Band gap, surface energy relative to the bulk and H2 and ionisation energy in a set of films that contain silicon

Using PBEsol in Quantum ESPRESSO, the band gap, surface energy relative to the bulk and H2 and ionisation energy were calculated for 7 films that contain silicon, and these values make up the table below.

| crystal | crystal structure | film | band gap (eV) | surface energy against bulk and H2 (J/m²) | ionisation energy (eV) |
|---|---|---|---|---|---|
| Si3Ge(010) | Cc | 10.0 Å, H-capped | 0.15 | 0.16 | 4.130 |
| SiGe3Sn2(11-20) | P3m1 | 8.4 Å, H-capped | 0.87 | 0.29 | 4.503 |
| Si3Ge2Sn(100) | Imm2 | 6.0 Å, H-capped | 1.01 | 0.23 | 4.514 |
| Si4GeSn(010) | Imm2 | 6.0 Å, H-capped | 0.99 | 0.22 | 4.546 |
| SiSn(110) | zinc blende | 6.4 Å, H-capped | 1.41 | 0.29 | 4.679 |
| Si3GeSn2(100) | I-4m2 | 4.1 Å, H-capped | 1.36 | 0.26 | 4.852 |
| Si3Sn(11-20) | P3m1 | 6.0 Å, H-capped | 1.99 | 0.15 | 5.109 |

In most cases, the crystals with a higher ionisation energy are also the ones whose band gap is larger, so the two properties tend to rise together. When Si4GeSn(010) and Si3Ge2Sn(100) are compared, the tendency is reversed: Si4GeSn(010) has the higher ionisation energy, 4.546 eV against 4.514 eV, yet its band gap is smaller, 0.99 eV against 1.01 eV. The ionisation energy ranges from 4.130 eV for Si3Ge(010), which has the lowest ionisation energy, up to 5.109 eV for Si3Sn(11-20), which has the highest ionisation energy.